**Comparing substitution energy, change in volume per atom and distance to the site's neighbours across point defects in crystals that contain niobium**

Below are 8 point defects in crystals that contain niobium. Their substitution energy, change in volume per atom and distance to the site's neighbours come from calculations with HSE06 in the unnamed code.

```
crystal,crystal structure,defect,substitution energy (eV),change in volume (%),mean distance to neighbours (Å)
NbB,Cmcm,"Al-doped, cell of 28 atoms",2.787,3.157,2.10
NbO,Pm-3m,"F-doped, cell of 24 atoms",1.990,1.095,2.21
LiNb3O8,Cmcm,"Pb-doped, cell of 48 atoms",3.022,0.008,2.29
NbN,WC type,"Ge-doped, cell of 36 atoms",5.383,0.157,2.34
NbRu3,Cu3Au type,"V-doped, cell of 32 atoms",0.408,-0.856,2.65
Nb3Pt,Pm-3n,"Ni-doped, cell of 32 atoms",1.822,-0.666,2.83
Nb3Si,Pm-3n,"Sb-doped, cell of 32 atoms",0.155,1.481,2.93
Nb2GaC,P6_3/mmc,"Zn-doped, cell of 32 atoms",0.636,0.114,2.98
```

The substitution energy is highest for Ge-doped NbN, at 5.383 eV. It is lowest for Sb-doped Nb3Si, at 0.155 eV. There is a trend in the table. Crystals with a higher substitution energy tend to have a smaller distance to the site's neighbours. The trend does not hold for Ge-doped NbN and Al-doped NbB. Ge-doped NbN has a substitution energy of 5.383 eV and Al-doped NbB one of 2.787 eV. Still, the distance to the site's neighbours of Ge-doped NbN is larger: 2.34 Å against 2.10 Å.

We only look at neutral defects. Their energies refer to exchange of atoms with the pure elements.